This table covers 7 films with (10-10) faces that contain nitrogen. Their surface energy, work function and density of states near the Fermi level were calculated with PBEsol using SIESTA.

| crystal | crystal structure | film | surface energy (J/m²) | work function (eV) | DOS within 0.2 eV of the Fermi level (states/eV per atom) |
|---|---|---|---|---|---|
| TiMoN2(10-10) | P-3m1 | 4.9 Å | 2.3 | 4.17 | 0.520 |
| MoN(10-10) | P6_3/mmc | 9.8 Å | 2.4 | 4.71 | 0.479 |
| TiWN2(10-10) | P-3m1 | 4.9 Å | 2.4 | 4.02 | 0.508 |
| NbN(10-10) | NiAs type | 10.3 Å | 2.7 | 3.14 | 0.504 |
| ZrTiN2(10-10) | R-3m | 4.5 Å | 3.1 | 3.54 | 0.474 |
| LuSc2N3(10-10) | P-3m1 | 8.4 Å | 3.5 | 3.25 | 0.251 |
| Ti3CN2(10-10) | P-3m1 | 5.2 Å | 3.5 | 3.55 | 0.474 |

Close in density of states near the Fermi level at 0.479 states/eV per atom and 0.474 states/eV per atom, MoN(10-10) and Ti3CN2(10-10) stand well apart in surface energy, at 2.4 J/m² and 3.5 J/m². The density of states near the Fermi level and the surface energy mostly move in opposite directions in this table. Against the trend, NbN(10-10) combines a higher density of states near the Fermi level than MoN(10-10) (0.504 states/eV per atom versus 0.479 states/eV per atom) with a higher surface energy (2.7 J/m² versus 2.4 J/m²).